# Sheets that contain iodine: mean nearest-neighbour distance, effective electron mass, band gap and effective hole mass

This table covers 8 sheets that contain iodine. Its columns give the mean nearest-neighbour distance, effective electron mass, band gap and effective hole mass. The numbers come from PBE calculations run in GPAW.

| crystal | mean nearest-neighbour distance (Å) | electron mass (mₑ) | band gap (eV) | hole mass (mₑ) |
|---|---|---|---|---|
| SnI2 | 3.2214 | 0.27 | 2.041 | 1.02 |
| LaLuGeI2 | 3.0606 | 0.26 | 0.373 | 0.46 |
| SbI3 | 3.0585 | 0.49 | 2.225 | 1.72 |
| GeI2 | 3.0339 | 0.24 | 2.117 | 0.89 |
| LuBiI6 | 3.0164 | 2.00 | 3.006 | 1.81 |
| MnI2 | 2.9167 | 0.95 | 1.193 | 0.55 |
| AsI3 | 2.8941 | 0.47 | 2.245 | 1.39 |
| Cd2PI | 2.6300 | 0.12 | 0.583 | 0.13 |

Which crystal has the largest band gap? The answer is LuBiI6, with 3.006 eV. The smallest band gap is found for LaLuGeI2, with 0.373 eV. There is a tendency in the table. Crystals with a larger band gap generally show a larger effective hole mass. It holds for most crystals, but not necessarily for all. Here is one exception. The band gap of GeI2 is 2.117 eV, and that of SnI2 is 2.041 eV. So GeI2 has the larger band gap. But the effective hole mass of GeI2 is smaller: 0.89 mₑ, compared with 1.02 mₑ for SnI2.